## Calculated lattice parameter a and shear modulus of crystals of space group R-3 that contain oxygen

The table below lists the lattice parameter a and shear modulus of 12 crystals of space group R-3 that contain oxygen, calculated with PBE in the unnamed code.

```
crystal     a (Å)  shear modulus (GPa)
KSbO3      5.4803                31.36
HfFeO3     5.3782                26.49
HfCoO3     5.3576                46.50
HfNiO3     5.3414                65.19
Li2NbBiO6  5.2664                74.63
LiNbO3     5.2454                33.63
Sc4Ti3O12  5.2172                98.14
Li2TaSbO6  5.2134               102.49
Li2TaNbO6  5.2102                98.14
Li2NbSbO6  5.1972                97.40
Li2NbVO6   5.1382                99.46
Al3InO6    5.0025               101.41
```

- The lattice parameter a tends to be smaller where the shear modulus is higher, although the trend is not strict.
- Not all crystals follow this pattern. The shear modulus is higher for HfNiO3 (65.19 GPa) than for LiNbO3 (33.63 GPa), whereas the lattice parameter a of HfNiO3 (5.3414 Å) is larger than that of LiNbO3 (5.2454 Å).
- The lattice parameter a is largest for KSbO3 (5.4803 Å) and smallest for Al3InO6 (5.0025 Å).
- For the 3 crystals that contain hafnium, the mean lattice parameter a amounts to 5.3591 Å. The remaining crystals average 5.2190 Å.